We calculated the density of states near the Fermi level, maximum atomic spin moment and change in volume per atom of 13 point defects in crystals that contain nickel. The method was PBEsol. The program was the unnamed code. The results are collected in the table below.

```
crystal      crystal structure                      defect  DOS within 0.4 eV of the Fermi level (states/eV per atom)  max. spin moment of an atom (μB)  change in volume (%)
CdNi2O4                 I4_1/a  Al-doped, cell of 28 atoms                                                      0.430                             0.866                 −3.48
Al2Ni3                  P4/mmm  Pd-doped, cell of 40 atoms                                                      0.654                             0.127                  1.04
FeNi                    P4/mmm  Cu-doped, cell of 32 atoms                                                      0.815                             2.677                  0.26
Fe8CoNi7                  P2/m                    7.14% Cu                                                      0.869                             2.549                  0.38
Fe2CoNi5                  Pmmm  Cr-doped, cell of 32 atoms                                                      0.895                             2.814                  0.03
Fe4CoNiPt2                  Cm                    12.5% Ag                                                      0.901                             2.773                  0.19
Fe2Co3Ni3                 Fmmm                    8.33% Al                                                      0.916                             2.642                  0.68
Fe6Co3Ni2Pd               Cmmm                    16.7% Ru                                                      1.129                             2.602                  0.73
MnZnNi6                 P4/mmm  Al-doped, cell of 32 atoms                                                      1.147                             2.962                  0.03
CoNiRu2                   Pmmm                    12.5% Fe                                                      1.316                             2.458                 −1.20
Ni7Au                    Fm-3m  Co-doped, cell of 32 atoms                                                      1.480                             1.801                 −2.03
Ni3Pt               Cu3Au type  Ir-doped, cell of 32 atoms                                                      1.547                             0.668                 −0.27
Ni                         hcp                    4.17% Cu                                                      1.610                             0.678                  0.39
```

Next, compare the density of states near the Fermi level with the maximum atomic spin moment. In this table, the two show no clear relation.